## Comparison of elastic constant C13, mean nearest-neighbour distance, elastic constant C44 and elastic constant C33 across crystals of four elements

For 13 crystals of four elements, the elastic constant C13, mean nearest-neighbour distance, elastic constant C44 and elastic constant C33 were calculated with PET-OMat-S, using UPET 0.3.1, and the results are collected in the following table.

| crystal | C13 (GPa) | mean nearest-neighbour distance (Å) | C44 (GPa) | C33 (GPa) |
|---|---|---|---|---|
| MnPbPF (P4/nmm) | −471.05 | 2.40 | 31.04 | 1528.41 |
| Y2Pt2SiTe (R3m) | 63.34 | 2.72 | 34.16 | 132.97 |
| LaTiSO2 (P4/mmm) | 51.25 | 2.25 | 14.31 | 213.08 |
| MnFe2CoNi8 (P4mm) | 133.11 | 2.49 | 132.98 | 251.97 |
| GeSnTeSe (P4/mmm) | 6.73 | 3.00 | 13.37 | 132.26 |
| Sr2SnSbP2 (P4mm) | 11.44 | 2.67 | 14.82 | 101.62 |
| Ti2TaCrC2 (P6_3/mmc) | 145.96 | 2.24 | 85.60 | 411.00 |
| Zn5CdSe2S4 (P3m1) | 35.40 | 2.39 | 23.61 | 117.24 |
| In4BSb2P3 (R3m) | 35.71 | 2.52 | 13.75 | 109.84 |
| In3Ni6CuAg2 (P-6m2) | 84.43 | 2.56 | 34.89 | 194.11 |
| Mg2ZnCdS4 (P3m1) | 39.16 | 2.44 | 18.28 | 96.51 |
| Ti2NiRuSi2 (R-3m) | 109.71 | 2.44 | 66.53 | 214.23 |
| MgZnHgTe3 (P3m1) | 22.96 | 2.76 | 12.95 | 63.19 |

At one end of the range lies Ti2TaCrC2, whose elastic constant C13 of 145.96 GPa is the highest in the table. At the other end lies MnPbPF, with −471.05 GPa. The elastic constant C13 and the elastic constant C44 are seen to rise together in most cases, so that crystals with a higher elastic constant C13 tend to show a higher elastic constant C44.

Exceptions do occur. For In4BSb2P3, an elastic constant C13 of 35.71 GPa is found together with an elastic constant C44 of 13.75 GPa, and for MnPbPF, an elastic constant C13 of −471.05 GPa together with an elastic constant C44 of 31.04 GPa. Thus In4BSb2P3 has the higher elastic constant C13, but its elastic constant C44 is lower. Another case of this kind is found when LaTiSO2 is compared with Zn5CdSe2S4. The higher elastic constant C13 belongs to LaTiSO2 (51.25 GPa versus 35.40 GPa), but an elastic constant C44 of 14.31 GPa is obtained for it, which is lower than the 23.61 GPa of Zn5CdSe2S4. Averaged over the 3 crystals that contain phosphorus, the elastic constant C13 comes to −141.30 GPa, against 69.20 GPa for the crystals that do not.